Calculated maximum atomic spin moment and gap between filled and empty levels of point defects in crystals that contain oxygen

I calculated the maximum atomic spin moment and gap between filled and empty levels of 13 point defects in crystals that contain oxygen with DD-r2SCANH, using the unnamed plane-wave code, and collected the results in the table below. The structures used here had already been relaxed with r2SCAN.

| crystal | crystal structure | defect | max. spin moment of an atom (μB) | gap between filled and empty levels (eV) |
|---|---|---|---|---|
| SrMoO4 | I4_1/a | K-doped, cell of 48 atoms | 0.1 | 0.0 |
| LaGaSe2O | Pca2_1 | Ge-doped, cell of 40 atoms | 0.2 | 1.2 |
| Al2O3 | Pbcn | Zn-doped, cell of 40 atoms | 0.4 | 2.0 |
| WO3 | P6/mmm | 11.1% Ti | 0.4 | 0.2 |
| SiO2 | rutile | Au-doped, cell of 48 atoms | 0.5 | 3.8 |
| SnO2 | rutile | 3.12% P | 0.6 | 2.7 |
| Ge2N2O | Cmc2_1 | In-doped, cell of 40 atoms | 0.7 | 1.8 |
| BaNiO2 | Cmcm | Cu-doped, cell of 32 atoms | 0.7 | 3.1 |
| ZrSiO4 | I4_1/amd | V-doped, cell of 48 atoms | 0.8 | 4.0 |
| SrSc2O4 | Cmcm | Sc vacancy, cell of 41 atoms | 0.9 | 0.6 |
| Ta2NiO6 | P4_2/mnm | Al-doped, cell of 36 atoms | 1.7 | 0.0 |
| HfSiO4 | I4_1/amd | Ru-doped, cell of 48 atoms | 2.8 | 4.3 |
| CaFeSeO | Pnma | Fe interstitial, cell of 33 atoms | 3.4 | 0.9 |

I could not find a clear link between the maximum atomic spin moment and the gap between filled and empty levels in these data.